The following table gives calculated gap between filled and empty levels and defect formation energy for 6 point defects in crystals that contain tellurium. The calculations used rVV10 as implemented in Quantum ESPRESSO.

<table>
<tr><th>crystal</th><th>crystal structure</th><th>defect</th><th>gap between filled and empty levels (eV)</th><th>defect formation energy (eV)</th></tr>
<tr><td>WMoTe4</td><td>P-6m2</td><td>Te vacancy (next to 3 W), cell of 23 atoms</td><td>0.1</td><td>2.529</td></tr>
<tr><td>Ge8Te3Se3S2</td><td>Pm</td><td>Se vacancy (site 2 of 3), cell of 31 atoms</td><td>0.3</td><td>2.177</td></tr>
<tr><td>ScGe2SbTe5</td><td>P3m1</td><td>Te vacancy (next to 6 Ge), cell of 35 atoms</td><td>0.2</td><td>2.361</td></tr>
<tr><td>AlGe2SbTe5</td><td>P3m1</td><td>Li interstitial, cell of 37 atoms</td><td>0.0</td><td>−0.890</td></tr>
<tr><td>Ge2Sb2Te5</td><td>P-3m1</td><td>Te vacancy (next to 6 Ge), cell of 35 atoms</td><td>0.0</td><td>2.083</td></tr>
<tr><td>Ge4TeSe2S</td><td>Pm</td><td>Ge vacancy (next to 2 Se and 1 Te), cell of 31 atoms</td><td>0.0</td><td>1.131</td></tr>
</table>

The defect formation energy and the gap between filled and empty levels tend to rise together in this table. The Te vacancy in WMoTe4 has a higher defect formation energy than the Se vacancy in Ge8Te3Se3S2 (2.529 eV against 2.177 eV), yet its gap between filled and empty levels is smaller, at 0.1 eV against 0.3 eV. The defects considered carry no charge, and the reference for their energies is exchange of atoms with the pure elements.